# Minimum direct gaps of crystals that contain aluminium

This table gives calculated minimum direct gaps of 11 crystals that contain aluminium. The calculations were done with LDA in CP2K 2026.2. Structure relaxation had been done beforehand with PBE. Mean atomic masses are taken from the formulas, not from the calculations.

| crystal | structure | minimum direct gap (eV) | mean atomic mass (u) |
|---|---|---|---|
| Al3Ga2InSb6 | C2 | 0.25 | 88.8 |
| AlB6Sb7 | Cm | 0.37 | 67.4 |
| Al2In3As2P3 | R3m | 0.29 | 64.1 |
| Al3SbP2 | Cc | 1.18 | 44.1 |
| Sc2AlGaIn2N6 | Cm | 1.64 | 41.7 |
| Al2AsP | P-4m2 | 1.47 | 40.0 |
| YAlGa2N4 | Cm | 1.91 | 38.9 |
| Y2Al3GaN6 | Cm | 2.24 | 34.4 |
| Sc4AlGa3N8 | Pm | 2.63 | 33.0 |
| Sc8AlInN10 | R-3m | 1.06 | 32.1 |
| AlHO2 | Pnma | 5.42 | 15.0 |

A larger minimum direct gap tends to come with a lower mean atomic mass. The trend does not always hold. Sc2AlGaIn2N6 has a larger minimum direct gap than Sc8AlInN10 (1.64 eV against 1.06 eV), yet its mean atomic mass is higher: 41.7 u compared with 32.1 u. The largest minimum direct gap belongs to AlHO2 with 5.42 eV, the smallest minimum direct gap to Al3Ga2InSb6 with 0.25 eV. Averaged over the 3 crystals that contain antimony, the minimum direct gap is 0.60 eV. For the remaining crystals it is 2.08 eV.